**Ionisation energy, energy above the bulk and minimum direct gap of single layers**

Each row gives ionisation energy, energy above the bulk and minimum direct gap for one of 11 single layers. The numbers were calculated with PBE+D3, using SIESTA.

```
crystal  ionisation energy (eV)  energy above the bulk (J/m²)  minimum direct gap (eV)
InAgI4                    5.569                           0.2                    0.861
LaBiS2O                   5.263                           0.8                    0.918
BiSbTe3                   5.210                           0.4                    1.077
SnO                       5.244                           0.4                    2.665
GaS                       6.112                           0.3                    2.716
SiS2                      6.199                           0.3                    3.313
MgH2O2                    4.587                           0.9                    4.041
CaCdCl4                   8.006                           0.3                    4.324
BaSnF4                    5.438                           0.3                    4.603
MgBr2                     7.210                           0.3                    5.130
MgCl2                     8.285                           0.2                    6.278
```

The highest ionisation energy in the table belongs to MgCl2, at 8.285 eV. The lowest belongs to MgH2O2, at 4.587 eV. On the whole, the ionisation energy is lower in crystals whose energy above the bulk is higher. CaCdCl4 breaks the pattern when set beside InAgI4. Its energy above the bulk is higher (0.3 J/m² against 0.2 J/m²). Its ionisation energy, however, is higher (8.006 eV against 5.569 eV). 3 crystals in the table contain oxygen. Their mean ionisation energy is 5.031 eV, compared with 6.504 eV for the remaining ones.